# Computed minimum direct gap, ionisation energy and electron affinity of films with (001) faces that contain oxygen

The table below lists minimum direct gap, ionisation energy and electron affinity for 7 films with (001) faces that contain oxygen, all calculated with PBE+rVV10L in VASP. Before these calculations, the structures were relaxed with a different method, PBE.

\begin{tabular}{lrrrrr}
\hline
crystal & crystal structure & film & minimum direct gap (eV) & ionisation energy (eV) & electron affinity (eV) \\
\hline
ZrSiO4(001) & I4\_1/a & 8.0 Å & 4.1 & 7.40 & 3.40 \\
LuTaO4(001) & P2/c & 5.2 Å & 3.2 & 6.77 & 3.54 \\
TiO2(001) & Pnma & 9.1 Å & 2.6 & 6.59 & 4.15 \\
HfSnO4(001) & P2/c & 7.9 Å & 2.1 & 5.97 & 3.88 \\
CaMgZnO3(001) & – & 9 Å, Ca at the surface & 1.2 & 2.97 & 1.72 \\
Mg2ZnO3(001) & – & 9 Å, Mg at the surface & 1.2 & 4.44 & 3.20 \\
MgZnCdO3(001) & – & 9 Å, Cd at the surface & 0.2 & 4.52 & 4.36 \\
\hline
\end{tabular}

In most cases a higher ionisation energy goes along with a larger minimum direct gap. MgZnCdO3(001) goes against this: its ionisation energy is higher than that of CaMgZnO3(001) (4.52 eV against 2.97 eV), yet its minimum direct gap is smaller (0.2 eV against 1.2 eV). The 3 crystals that contain zinc have a mean minimum direct gap of 0.9 eV, against 3.0 eV for the rest. ZrSiO4(001) comes out on top for minimum direct gap with 4.1 eV, while MgZnCdO3(001) sits at the bottom with 0.2 eV.